Listed here are the band gap, effective electron mass, effective hole mass and mean nearest-neighbour distance of 11 crystals that contain sodium. All values were obtained from PBE+D4 calculations run in CP2K.

| crystal | structure | band gap (eV) | electron mass (mₑ) | hole mass (mₑ) | mean nearest-neighbour distance (Å) |
|---|---|---|---|---|---|
| NaBrO3 | P2_13 | 4.06 | 2.217 | 8.2 | 1.86 |
| NaAgO | I4/mmm | 1.21 | 0.536 | 2.9 | 2.16 |
| NaLiC2 | Imm2 | 3.69 | 1.186 | 1.7 | 1.82 |
| Rb3NaBr4 | Pm-3m | 3.74 | 0.400 | 1.4 | 3.40 |
| K2NaSbS4 | I-42m | 1.93 | 0.936 | 1.4 | 2.65 |
| RbNa3Br4 | Pm-3m | 3.63 | 0.350 | 1.1 | 3.17 |
| KNa2SbS4 | I-42m | 1.76 | 0.886 | 1.1 | 2.62 |
| Na4SrTe2F2 | P4/mmm | 0.57 | 0.382 | 1.0 | 2.63 |
| NaBiO2 | C2/c | 0.87 | 0.361 | 0.5 | 2.27 |
| NaCaIn3P4 | P-43m | 0.59 | 0.074 | 0.2 | 2.66 |
| NaSrIn3P4 | P-43m | 0.34 | 0.052 | 0.2 | 2.66 |

The smallest band gap is obtained for NaSrIn3P4 (0.34 eV) and the largest band gap for NaBrO3 (4.06 eV). On the whole, band gap increases along with effective hole mass: where the effective hole mass is larger, the band gap is usually larger too. Exceptions exist, such as NaAgO compared with RbNa3Br4. The effective hole mass of NaAgO (2.9 mₑ) is larger than that of RbNa3Br4 (1.1 mₑ), but its band gap (1.21 eV) is smaller than 3.63 eV. Of the crystals listed, 3 contain bromine. Their mean band gap is 3.81 eV, against 1.37 eV for the remainder.

Not all of these crystals are necessarily accessible in practice. Such calculations cannot show this, and some of the structures are hypothetical.